The table lists effective electron mass and band gap for 7 crystals that contain nitrogen, calculated with LDA in VASP. The calculations use structures relaxed earlier with r2SCAN. Mean atomic mass: from the formula, not from the calculations.

| crystal | mean atomic mass (u) | electron mass (mₑ) | band gap (eV) |
|---|---|---|---|
| ScIn5N6 (P3m1) | 59 | 0.070 | 0.3 |
| InAlN2 (P3m1) | 42 | 0.128 | 0.4 |
| InAlN2 (Cm) | 42 | 0.171 | 1.2 |
| AgAsN2 (I-42d) | 53 | 0.182 | 0.5 |
| Ag2AsPN4 (I-4) | 47 | 0.313 | 1.3 |
| Si2GeN4 (R3m) | 26 | 0.370 | 2.5 |
| Hf3Si3N8 (R3) | 52 | 0.898 | 2.6 |

Hf3Si3N8 has the largest effective electron mass in the table (0.898 mₑ), ScIn5N6 the smallest (0.070 mₑ). As a tendency, effective electron mass is larger in crystals whose band gap is larger. InAlN2 (Cm) and AgAsN2 depart from this. The band gap of InAlN2 (Cm) is larger (1.2 eV against 0.5 eV), but its effective electron mass is smaller (0.171 mₑ against 0.182 mₑ). The mean effective electron mass is 0.123 mₑ among the 3 crystals that contain indium and 0.441 mₑ among the others.